## Point defects in crystals that contain boron, change in volume per atom and distance to the site's neighbours

Listed below are the change in volume per atom and distance to the site's neighbours of 13 point defects in crystals that contain boron, as calculated with PBEsol in VASP.

| crystal | crystal structure | defect | change in volume (%) | mean distance to neighbours (Å) |
|---|---|---|---|---|
| TlBS3 | P2_1/c | 25% Si | 0.50 | 3.1055 |
| CdSnB4 | Pmmm | 25% As | −1.48 | 2.6744 |
| Al4B2Sb3As3 | P3m1 | Te-doped, cell of 36 atoms | 0.16 | 2.6595 |
| MoB2 | P6/mmm | 25% Nb | 1.27 | 2.4039 |
| AlB2 | P6/mmm | Fe-doped, cell of 24 atoms | −2.55 | 2.3322 |
| GaBP2 | P-4m2 | 25% Si | −1.59 | 2.2645 |
| BAs | zinc blende | 3.7% Te | 1.09 | 2.2173 |
| MgTiB2O6 | R-3 | 25% Cu | −0.42 | 2.1073 |
| FeBO3 | R-3c | Sn-doped, cell of 40 atoms | 2.68 | 2.0630 |
| LaB2ClO4 | P-1 | Ge-doped, cell of 32 atoms | 3.28 | 1.8140 |
| B3PN2 | Cm | C-doped, cell of 36 atoms | 0.03 | 1.6206 |
| OsB2 | Pmmn | 25% C | −0.60 | 1.5947 |
| InBO3 | R-3c | 4.17% N | 0.53 | 1.4503 |

Looking at the distance to the site's neighbours column, the values range from 1.4503 Å for InBO3 with 4.17% N up to 3.1055 Å for TlBS3 with 25% Si. The distance to the site's neighbours does not follow the change in volume per atom in any clear way in this set.